The table lists minimum optical phonon frequency and elastic constant C12 for 12 crystals that contain scandium, calculated with PBEsol in ABINIT.

| crystal | structure | min. optical phonon at Γ (cm⁻¹) | C12 (GPa) |
|---|---|---|---|
| ScGa2InO6 | P-3m1 | 95.61 | 152.08 |
| YScN2 | P3m1 | 225.12 | 149.64 |
| ScAlIn2N4 | R-3m | 92.86 | 129.91 |
| ScAlGaN3 | P3m1 | 134.08 | 128.67 |
| Sc2Ti2O7 | Fd-3m | −121.55 | 116.75 |
| ScInN2 | R-3m | 132.03 | 113.49 |
| YScInN3 | P3m1 | 104.25 | 111.63 |
| Sc4C3 | R-3m | 101.73 | 106.60 |
| ScInN2 | P4/mmm | 150.22 | 82.41 |
| ScInN2 | P-4m2 | 159.92 | 76.25 |
| YScInN3 | I4mm | 106.38 | 74.93 |
| ScGaN2 | P4/mmm | 102.74 | 71.08 |

Of all entries, Sc2Ti2O7 shows the lowest minimum optical phonon frequency, −121.55 cm⁻¹, and YScN2 the highest minimum optical phonon frequency, 225.12 cm⁻¹. The table shows no consistent connection between minimum optical phonon frequency and elastic constant C12. The crystals Sc4C3 and ScGaN2 have nearly the same minimum optical phonon frequency, 101.73 cm⁻¹ and 102.74 cm⁻¹, but clearly different elastic constants C12, 106.60 GPa and 71.08 GPa. Of the crystals listed, 9 contain nitrogen. Their mean minimum optical phonon frequency is 134.18 cm⁻¹, that of the others 25.26 cm⁻¹. The table gives imaginary frequencies a minus sign. A structure with such a frequency is not stable in the form shown.